## Table of minimum direct gap and effective electron mass for crystals that contain fluorine

The table below lists minimum direct gap and effective electron mass for 6 crystals that contain fluorine, calculated with rev-vdW-DF2 in CP2K. The calculations used structures previously relaxed with PBE. Mean atomic mass is taken from the formula and is not an output of the calculations.

<table>
<tr><th>crystal</th><th>structure</th><th>minimum direct gap (eV)</th><th>electron mass (mₑ)</th><th>mean atomic mass (u)</th></tr>
<tr><td>YTaN2F2</td><td>P-4m2</td><td>2.0</td><td>0.74</td><td>56</td></tr>
<tr><td>TaInN2F2</td><td>P-4m2</td><td>1.2</td><td>0.29</td><td>60</td></tr>
<tr><td>Li6BrF5</td><td>P2/m</td><td>3.0</td><td>0.73</td><td>18</td></tr>
<tr><td>ScTaN2F2</td><td>P-4m2</td><td>2.6</td><td>1.04</td><td>49</td></tr>
<tr><td>Na3HF2</td><td>C2/m</td><td>4.2</td><td>1.03</td><td>18</td></tr>
<tr><td>LuTaN2F2</td><td>P-4m2</td><td>2.4</td><td>0.81</td><td>70</td></tr>
</table>

In most pairs of crystals, the one with the higher mean atomic mass has the smaller minimum direct gap. The tendency does not hold for LuTaN2F2 and YTaN2F2. With mean atomic mass values of 70 u and 56 u, the minimum direct gap of LuTaN2F2 is larger: 2.4 eV against 2.0 eV. The largest minimum direct gap in the table belongs to Na3HF2 at 4.2 eV, the smallest to TaInN2F2 at 1.2 eV.